### Table of defect formation energy and gap between filled and empty levels for oxygen interstitials

This table lists defect formation energy and gap between filled and empty levels for 8 oxygen interstitials. All values were calculated with PBEsol in VASP 6.6.1.

```
crystal    crystal structure                                                                     defect  defect formation energy (eV)  gap between filled and empty levels (eV)
BaSrTi2O6               Pmm2                                           O interstitial, cell of 31 atoms                           1.5                                     1.886
MgSiP2O8                Amm2                                           O interstitial, cell of 25 atoms                           2.7                                     1.169
AlIn3N4                P-43m                                           O interstitial, cell of 33 atoms                           0.5                                     0.228
Si2GeSn3                P3m1                                           O interstitial, cell of 25 atoms                          -2.3                                     0.092
TiPtGe                   R3m  O interstitial, −0.5% biaxial strain in the (111) plane, cell of 25 atoms                          -0.4                                     0.618
ZnCd3SeS3               Ima2                                           O interstitial, cell of 33 atoms                          -0.1                                     0.832
Hf2SiGeO8              I-4m2                                           O interstitial, cell of 49 atoms                           2.0                                     4.055
SiO2                  rutile                                           O interstitial, cell of 25 atoms                           5.3                                     5.246
```

Where the gap between filled and empty levels is larger, the defect formation energy is usually higher too. The O interstitial in BaSrTi2O6 and the O interstitial in MgSiP2O8 are one exception to this. The gap between filled and empty levels of the O interstitial in BaSrTi2O6 is larger (1.886 eV against 1.169 eV). Its defect formation energy is lower (1.5 eV against 2.7 eV). The defects here are neutral. Atoms are exchanged with the pure elements in computing their energies.